Calculated defect formation energy and outward shift of the neighbours of point defects in crystals that contain silicon

Listed here are 12 point defects in crystals that contain silicon together with their defect formation energy and outward shift of the neighbours, as calculated in VASP at the PBEsol level.

| crystal | crystal structure | defect | defect formation energy (eV) | mean outward shift of neighbours (Å) |
|---|---|---|---|---|
| Y3SiF5 | P-62m | F vacancy (2-fold site), cell of 26 atoms | 5.67 | 0.111 |
| ZrCo2Si2 | I4/mmm | Zr-on-Co antisite, cell of 25 atoms | 2.94 | 0.243 |
| HfTa2Si6 | C222 | Si vacancy (10-fold site), cell of 35 atoms | 3.02 | -0.021 |
| Si7Sn | P3m1 | Si vacancy (site 6 of 7), cell of 31 atoms | 0.94 | -0.577 |
| SiGeSn2O8 | C2 | Ge-on-Sn antisite, cell of 24 atoms | -0.89 | -0.197 |
| Li15Si4 | I-43d | Li vacancy (13-fold site), cell of 37 atoms | 1.33 | -0.049 |
| Mg4SiGeO8 | P3m1 | O vacancy (site 3 of 4), cell of 27 atoms | 4.13 | -0.216 |
| CaMgSi | Pnma | Mg-on-Ca antisite, cell of 24 atoms | 1.11 | -0.033 |
| Si3Ge2 | Imm2 | Ge vacancy (next to 4 Ge), cell of 29 atoms | 2.70 | -0.349 |
| MoSi4C5 | P3m1 | C vacancy (site 3 of 5), cell of 39 atoms | 2.92 | 0.056 |
| Si3GeSnC3 | P3m1 | Ge vacancy, −1.5% biaxial strain in the (0001) plane, cell of 31 atoms | -2.30 | -0.402 |
| ZnSiN2 | R3m | Si-on-N antisite (next to 3 Si and 1 Zn), cell of 28 atoms | 4.36 | 0.239 |

The F vacancy in Y3SiF5 has the highest defect formation energy in the table, at 5.67 eV, while the Ge vacancy in Si3GeSnC3 has the lowest, at -2.30 eV. Where the outward shift of the neighbours is larger, the defect formation energy is usually higher too, although the relation is not strict. The Mg-on-Ca antisite in CaMgSi and the O vacancy in Mg4SiGeO8 run against this trend. The outward shift of the neighbours of the Mg-on-Ca antisite in CaMgSi is larger (-0.033 Å versus -0.216 Å), while its defect formation energy is lower (1.11 eV versus 4.13 eV). The Zr-on-Co antisite in ZrCo2Si2 and the F vacancy in Y3SiF5 also run against the trend: the Zr-on-Co antisite in ZrCo2Si2 has the larger outward shift of the neighbours (0.243 Å against 0.111 Å), yet its defect formation energy of 2.94 eV is lower than that of the F vacancy in Y3SiF5 (5.67 eV). Among the 3 crystals that contain tin, the defect formation energy averages -0.75 eV. Among the remaining crystals it averages 3.13 eV.

The defects are neutral, and their energies are for atoms exchanged with the pure elements.